### Results for point defects in crystals that contain antimony: calculated maximum shift of a host atom and outward shift of the neighbours

The table below lists the maximum shift of a host atom and outward shift of the neighbours of 19 point defects in crystals that contain antimony, calculated with MACE-MPA-0 in MACE.

\begin{tabular}{lrrrr}
\hline
crystal & crystal structure & defect & max. shift of a host atom (Å) & mean outward shift of neighbours (Å) \\
\hline
BSb & – & Sb vacancy, sheet, cell of 31 atoms & 2.84 & -1.14 \\
TaNb3Sb4 & Pmm2 & Sb vacancy (site 4 of 4), cell of 31 atoms & 0.61 & -0.46 \\
Al4SbAs3 & Cm & Al vacancy (site 4 of 4), +1.2\% biaxial strain in the (10-10) plane, cell of 31 atoms & 0.37 & -0.23 \\
Al3InSb2P2 & Cm & P-on-Sb antisite (next to 4 Al), cell of 32 atoms & 0.25 & -0.22 \\
Al5SbAs4 & I-4m2 & Al vacancy (site 2 of 3), cell of 29 atoms & 0.23 & -0.21 \\
Al6GaSb2As5 & R3m & As-on-Sb antisite (site 2 of 2), cell of 42 atoms & 0.17 & -0.16 \\
GeBiSbTe4 & – & Ge-on-Te antisite (next to 3 Bi and 3 Sb), sheet, cell of 28 atoms & 0.27 & -0.16 \\
GaIn2SbAs2 & P3m1 & As-on-Sb antisite, cell of 24 atoms & 0.13 & -0.11 \\
Al5Sb2P3 & R3m & Al-on-Sb antisite (site 2 of 2), cell of 40 atoms & 0.12 & -0.09 \\
Ru3Sb & Cu3Au type & Ru-on-Sb antisite, cell of 32 atoms & 0.08 & -0.08 \\
InBiSbAs & R3m & As-on-In antisite, cell of 28 atoms & 0.22 & -0.08 \\
YPtSb & half-Heusler & Pt vacancy, cell of 47 atoms & 0.18 & -0.07 \\
GaAlSb2 & Cm & Ga-on-Al antisite, −1.5\% biaxial strain in the (11-20) plane, cell of 32 atoms & 0.01 & 0.00 \\
Al4GaSb5 & Imm2 & Ga-on-Al antisite (site 1 of 2), cell of 30 atoms & 0.01 & 0.00 \\
NbFeSb & half-Heusler & Sb vacancy, cell of 23 atoms & 0.10 & 0.03 \\
TaGa2SbO8 & Cmmm & O vacancy (next to 1 Ga, 1 Sb and 1 Ta), cell of 23 atoms & 0.31 & 0.06 \\
In7Sb2As5 & Immm & Sb vacancy, cell of 27 atoms & 0.18 & 0.07 \\
AlInSbAs & P3m1 & Sb-on-In antisite, cell of 36 atoms & 0.08 & 0.07 \\
LaCeSb2Te2 & P4mm & Te vacancy (next to 4 Ce and 1 La), cell of 23 atoms & 0.11 & 0.10 \\
\hline
\end{tabular}

The outward shift of the neighbours ranges from −1.14 Å for the Sb vacancy in BSb to 0.10 Å for the Te vacancy in LaCeSb2Te2. An inverse relation between outward shift of the neighbours and maximum shift of a host atom is apparent. Crystals whose outward shift of the neighbours is larger generally have a smaller maximum shift of a host atom, though not in every case. The O vacancy in TaGa2SbO8 and the As-on-Sb antisite in GaIn2SbAs2 go against this tendency. The O vacancy in TaGa2SbO8 has the larger outward shift of the neighbours of the two (0.06 Å against −0.11 Å). Yet its maximum shift of a host atom is larger: 0.31 Å against 0.13 Å. Another departure is seen for the Sb vacancy in In7Sb2As5 relative to the Ru-on-Sb antisite in Ru3Sb, where a larger outward shift of the neighbours of 0.07 Å, against −0.08 Å, is accompanied by a maximum shift of a host atom that is larger (0.18 Å as opposed to 0.08 Å for the Ru-on-Sb antisite in Ru3Sb).